For 15 crystals of space group Pm, the table reports the Young's modulus and volume per atom. All entries come from PBEsol calculations that we run in the unnamed code.

| crystal | Young's modulus (GPa) | volume per atom (Å³) |
|---|---|---|
| Al2In2SbAs3 | 77.2 | 26.75 |
| GaIn3AsP3 | 86.9 | 24.68 |
| AlGaSbP | 95.2 | 24.28 |
| Zn4TeSe2S | 72.7 | 22.82 |
| Al4As3P | 101.3 | 22.21 |
| Al2AsP | 108.2 | 21.61 |
| SbP3 | 69.5 | 20.04 |
| PdPt3TeO3 | 43.7 | 15.47 |
| AlIn3N4 | 169.4 | 14.09 |
| MgZnBi4O12 | 124.5 | 13.35 |
| HfGeSn2O8 | 122.3 | 13.05 |
| Gd3YSc4O12 | 219.9 | 12.24 |
| CoNi3Si3Ge | 209.9 | 12.03 |
| Si3Ge2PbN8 | 185.4 | 11.94 |
| Si7SnC8 | 388.9 | 10.97 |

Of all entries, Al2In2SbAs3 shows the largest volume per atom, at 26.75 Å³, while Si7SnC8 shows the smallest volume per atom, at 10.97 Å³. The volume per atom and the Young's modulus run in opposite directions: where the volume per atom is larger, the Young's modulus is usually lower. One exception is AlGaSbP: its volume per atom is larger than that of PdPt3TeO3 (24.28 Å³ against 15.47 Å³), yet its Young's modulus is higher (95.2 GPa against 43.7 GPa). Averaged over the 4 crystals that contain arsenic, the volume per atom is 23.81 Å³. The other crystals give a mean of 15.48 Å³.